The density, transverse speed of sound, Poisson's ratio and maximum zone-centre phonon frequency without LO shift given here for 12 crystals of space group Pmm2 are computed values. They come from MACE-MPA-0 calculations carried out with MACE 0.3.16.

| crystal | density (g/cm³) | transverse speed of sound (km/s) | Poisson's ratio | max. phonon at Γ, no LO shift (cm⁻¹) |
|---|---|---|---|---|
| Si11Ge | 2.56 | 4.341 | 0.261 | 417.7 |
| Al3GaSbAs3 | 4.14 | 2.689 | 0.305 | 330.3 |
| Ba10Al10InSn | 4.33 | 2.064 | 0.246 | 267.3 |
| CaTi2PbO6 | 5.28 | 2.818 | 0.272 | 772.0 |
| BaCaHf2O6 | 7.25 | 3.162 | 0.285 | 773.3 |
| TaNb3P4 | 7.81 | 3.848 | 0.263 | 294.0 |
| Ba2SrHf3O9 | 7.88 | 3.493 | 0.248 | 784.6 |
| TaNb3Sb4 | 9.13 | 2.725 | 0.301 | 209.5 |
| CuPd2Sn | 10.31 | 1.792 | 0.376 | 190.4 |
| TaMoN2 | 12.08 | 3.617 | 0.332 | 567.8 |
| Ni3Ir | 12.78 | 2.804 | 0.317 | 247.6 |
| NbPt2Mo | 15.21 | 2.520 | 0.330 | 171.9 |

The maximum zone-centre phonon frequency without LO shift of Ba2SrHf3O9 is the highest in this set, at 784.6 cm⁻¹. At the other end, NbPt2Mo has a maximum zone-centre phonon frequency without LO shift of 171.9 cm⁻¹. There is a tendency for maximum zone-centre phonon frequency without LO shift and transverse speed of sound to move in the same direction. Crystals with a higher maximum zone-centre phonon frequency without LO shift mostly show a higher transverse speed of sound. The trend does not hold for CaTi2PbO6 and TaNb3P4. CaTi2PbO6 has a higher maximum zone-centre phonon frequency without LO shift than TaNb3P4 (772.0 cm⁻¹ and 294.0 cm⁻¹). Its transverse speed of sound of 2.818 km/s is still lower than the 3.848 km/s of TaNb3P4. The 3 crystals that contain oxygen have a mean maximum zone-centre phonon frequency without LO shift of 776.6 cm⁻¹. For the others, the mean is 299.6 cm⁻¹.